Calculated maximum lasting d-shell moment, quasiparticle mass enhancement and Sommerfeld coefficient of crystals that contain molybdenum

The table below lists the maximum lasting d-shell moment, quasiparticle mass enhancement and Sommerfeld coefficient of 19 crystals that contain molybdenum, calculated with PBEsol+DMFT in w2dynamics. The geometries used here were obtained from an earlier relaxation with r2SCAN. The DMFT results are for the paramagnetic state at 600 K. Unlike the other columns, the mean atomic mass requires no calculation, as it is fixed by the formula. These results say nothing about whether every crystal listed can actually be made. Some are known only as calculated structures.

| crystal | max. lasting moment of a d shell (μB) | mean atomic mass (u) | mass enhancement | Sommerfeld coefficient γ (mJ/(K²·mol of atoms)) |
|---|---|---|---|---|
| PtIrWMo (Pmmm) | 0.12 | 167 | 1.1 | 1.5 |
| GaMo2C (R3m) | 0.09 | 68 | 1.1 | 1.2 |
| MoGe2 (I4/mmm) | 0.00 | 80 | 1.1 | 0.4 |
| TaMoCN (Pmm2) | 0.00 | 76 | 1.0 | 0.2 |
| V3Mo (Cmcm) | 0.37 | 62 | 1.3 | 3.9 |
| NbCu6Mo (P4/mmm) | 0.24 | 71 | 1.2 | 1.2 |
| TaWMo4 (Cmmm) | 0.05 | 125 | 1.1 | 1.2 |
| Al5Mo (R-3c) | 0.10 | 38 | 1.1 | 0.7 |
| TiTaMo4 (Cmmm) | 0.09 | 102 | 1.1 | 1.4 |
| Nb3Mo (Cmcm) | 0.13 | 94 | 1.1 | 2.6 |
| MoSi2C3 (P3m1) | 0.16 | 31 | 1.1 | 0.6 |
| MoB2 (P6/mmm) | 0.15 | 39 | 1.1 | 1.4 |
| Al5Mo (R32) | 0.07 | 38 | 1.0 | 0.7 |
| MoSi2 (I4/mmm) | 0.00 | 51 | 1.1 | 0.2 |
| HfNbMo2N4 (P4/mmm) | 0.28 | 65 | 1.2 | 1.7 |
| Mo2SiGe (Cmmm) | 0.18 | 73 | 1.1 | 2.3 |
| NbAl3Mo4 (P4/mmm) | 0.11 | 70 | 1.1 | 1.5 |
| Nb2CrMoN2 (P4mm) | 0.12 | 60 | 1.2 | 0.8 |
| Ti2Pd3MoGe3 (Amm2) | 0.30 | 81 | 1.2 | 2.3 |

The mean Sommerfeld coefficient is 0.7 mJ/(K²·mol of atoms) among the 3 crystals that contain carbon and 1.5 mJ/(K²·mol of atoms) among the rest. On the whole, the Sommerfeld coefficient tends to rise with the maximum lasting d-shell moment. Compare MoSi2C3 with TiTaMo4: the former has the larger maximum lasting d-shell moment, at 0.16 μB against 0.09 μB, but its Sommerfeld coefficient of 0.6 mJ/(K²·mol of atoms) is smaller than the 1.4 mJ/(K²·mol of atoms) of TiTaMo4. Another such case is NbCu6Mo. Its maximum lasting d-shell moment is larger than that of PtIrWMo (0.24 μB and 0.12 μB respectively), yet its Sommerfeld coefficient is smaller (1.2 mJ/(K²·mol of atoms) as opposed to 1.5 mJ/(K²·mol of atoms)).